### Minimum direct gaps computed for crystals of space group I-4

The table lists the minimum direct gaps of 13 crystals of space group I-4, as calculated with HSE06@PBE in GPAW. Structures relaxed beforehand with PBE were used. The mean atomic mass column follows directly from the formula, not from the calculations.

```
crystal,mean atomic mass (u),minimum direct gap (eV)
Ag2SnPbSe4,107,1.687
Hf5GeN8,77,3.144
ZnGa2Se4,74,2.207
K2CdSiSe4,67,2.795
BaSrSnPbO6,65,1.342
InAgW2O8,60,2.620
Al4GaAs5,55,2.186
BaSrZrSnO6,53,5.604
Hf2SiGeO8,49,6.612
Li2ZnSnS4,41,3.154
SnSiO4,35,5.171
Mg2SiSnN4,31,3.516
BAsO4,25,6.723
```

A tendency is seen for the mean atomic mass to be lower in crystals whose minimum direct gap is larger. An exception is Hf5GeN8: its minimum direct gap is larger than that of Al4GaAs5 (3.144 eV against 2.186 eV), yet its mean atomic mass is higher (77 u against 55 u). The mean minimum direct gap is 4.679 eV for the 6 crystals that contain oxygen and 2.670 eV for all others in the table. The minimum direct gap of Hf5GeN8 (3.144 eV) is close to that of Li2ZnSnS4 (3.154 eV), while the mean atomic mass differs markedly: 77 u against 41 u.